**Volume per atom and maximum atomic spin moment computed for a set of crystals of three elements**

Below are the volume per atom and maximum atomic spin moment of 10 crystals of three elements. They were calculated with VASP 6.6.1, using PBE+U. The mean atomic mass followed from the formula and was not part of the calculated results.

| crystal | volume per atom (Å³) | max. spin moment of an atom (μB) | mean atomic mass (u) |
|---|---|---|---|
| Eu4TlIr (F-43m) | 32.9 | 6.8 | 167 |
| Sr2GdAs6 (P2_1/c) | 27.2 | 7.0 | 87 |
| EuAs2P8 (Cmc2_1) | 23.3 | 6.7 | 50 |
| RbNi2O3 (P-1) | 16.7 | 1.7 | 42 |
| InFeF5 (Cmcm) | 15.7 | 3.8 | 38 |
| Co2Sn3O8 (R-3m) | 13.3 | 2.7 | 46 |
| EuPd4C4 (P4_2/nmc) | 12.9 | 6.7 | 70 |
| GaCuO2 (P3m1) | 12.4 | 0.1 | 41 |
| Mn3PdO7 (P2_1/m) | 11.1 | 3.4 | 35 |
| V7SbO12 (C2/m) | 11.0 | 2.0 | 34 |

Of all entries, the maximum atomic spin moment of Sr2GdAs6 was largest (7.0 μB), and that of GaCuO2 was smallest (0.1 μB). A larger maximum atomic spin moment generally went together with a higher mean atomic mass. One exception was Mn3PdO7: its maximum atomic spin moment was larger than that of RbNi2O3 (3.4 μB against 1.7 μB), yet its mean atomic mass was lower (35 u against 42 u). InFeF5 also departed from the tendency when compared with Co2Sn3O8. Its maximum atomic spin moment was larger (3.8 μB against 2.7 μB), but its mean atomic mass was lower (38 u against 46 u). A similar maximum atomic spin moment did not mean a similar mean atomic mass: Eu4TlIr and EuAs2P8 had 6.8 μB and 6.7 μB, yet 167 u and 50 u. The mean maximum atomic spin moment was 2.0 μB for the 5 crystals that contain oxygen, and 6.2 μB for the rest.